The table lists surface energy and mean nearest-neighbour distance for 8 films that contain selenium, all calculated at the PET-OMat-S level with UPET.

| crystal | crystal structure | film | surface energy (J/m²) | mean nearest-neighbour distance (Å) |
|---|---|---|---|---|
| KLiNb2Se4(11-20) | P-3m1 | 7.0 Å | 0.81 | 2.630 |
| Mg4Se3S(11-20) | R3m | 6.2 Å | 0.48 | 2.488 |
| CdSe(110) | zinc blende | 17.2 Å | 0.26 | 2.655 |
| InAgSe2(110) | I-42d | 6.6 Å | 0.26 | 2.584 |
| ZnCd2Te2Se(010) | Imm2 | 6.6 Å | 0.24 | 2.667 |
| MgZn4Te4Se(100) | Imm2 | 8.7 Å | 0.24 | 2.596 |
| SnPb4Se5(110) | I4/mmm | 9.1 Å | 0.20 | 2.997 |
| Sn4PbSe5(110) | I4/mmm | 6.0 Å | 0.06 | 2.747 |

Between Sn4PbSe5(110) (0.06 J/m²) and KLiNb2Se4(11-20) (0.81 J/m²) lies the whole spread of surface energy in this table. In general, the mean nearest-neighbour distance falls as the surface energy rises, with a few departures. Compare KLiNb2Se4(11-20) with InAgSe2(110). The surface energy of KLiNb2Se4(11-20) is 0.81 J/m², that of InAgSe2(110) 0.26 J/m², and yet the mean nearest-neighbour distance of KLiNb2Se4(11-20) (2.630 Å) is larger than that of InAgSe2(110) (2.584 Å). Here too the tendency breaks down. With 0.26 J/m², CdSe(110) has a higher surface energy than MgZn4Te4Se(100) (0.24 J/m²). Its mean nearest-neighbour distance of 2.655 Å is nonetheless larger than the 2.596 Å found for MgZn4Te4Se(100).